Here we have 12 films that contain silicon, and for each of them the mean nearest-neighbour distance and surface energy as calculated with PBEsol. The calculations were run in SIESTA 5.4.2.

```json
[
  {"crystal": "Sr2Si(010)", "crystal structure": "Pnma", "film": "5.2 Å", "mean nearest-neighbour distance (Å)": 3.0130, "surface energy (J/m²)": 0.64},
  {"crystal": "SrCdSi3(100)", "crystal structure": "I4mm", "film": "9.3 Å", "mean nearest-neighbour distance (Å)": 2.6283, "surface energy (J/m²)": 0.70},
  {"crystal": "BaSi2(11-20)", "crystal structure": "CdI2 type", "film": "4.1 Å", "mean nearest-neighbour distance (Å)": 2.6723, "surface energy (J/m²)": 0.77},
  {"crystal": "NiSi2P3(100)", "crystal structure": "Imm2", "film": "10.5 Å", "mean nearest-neighbour distance (Å)": 2.2278, "surface energy (J/m²)": 1.05},
  {"crystal": "NiPtSi2(110)", "crystal structure": "P4mm", "film": "4.6 Å", "mean nearest-neighbour distance (Å)": 2.3416, "surface energy (J/m²)": 1.16},
  {"crystal": "Pt2SiSn(100)", "crystal structure": "Pmn2_1", "film": "3.6 Å", "mean nearest-neighbour distance (Å)": 2.4564, "surface energy (J/m²)": 1.25},
  {"crystal": "CoNiSi4(100)", "crystal structure": "C2/m", "film": "18.5 Å", "mean nearest-neighbour distance (Å)": 2.2903, "surface energy (J/m²)": 1.58},
  {"crystal": "TiNiSi2(100)", "crystal structure": "Pmn2_1", "film": "7.6 Å", "mean nearest-neighbour distance (Å)": 2.3863, "surface energy (J/m²)": 1.73},
  {"crystal": "PtSi(010)", "crystal structure": "Pnma", "film": "9.1 Å", "mean nearest-neighbour distance (Å)": 2.3876, "surface energy (J/m²)": 1.85},
  {"crystal": "TiSi(010)", "crystal structure": "Pnma", "film": "3.6 Å", "mean nearest-neighbour distance (Å)": 2.4921, "surface energy (J/m²)": 2.29},
  {"crystal": "Si3N4(0001)", "crystal structure": "P6_3/m", "film": "4.4 Å", "mean nearest-neighbour distance (Å)": 1.6835, "surface energy (J/m²)": 3.14},
  {"crystal": "SiC(10-10)", "crystal structure": "NiAs type", "film": "7.4 Å", "mean nearest-neighbour distance (Å)": 1.9944, "surface energy (J/m²)": 3.42}
]
```

The highest surface energy in the table belongs to SiC(10-10), at 3.42 J/m², and the lowest to Sr2Si(010), at 0.64 J/m². The surface energy and the mean nearest-neighbour distance tend to run against each other. Where the surface energy is higher, the mean nearest-neighbour distance is mostly smaller. TiSi(010) does not fit this tendency: its surface energy is higher than that of NiSi2P3(100) (2.29 J/m² against 1.05 J/m²), yet its mean nearest-neighbour distance is larger (2.4921 Å against 2.2278 Å).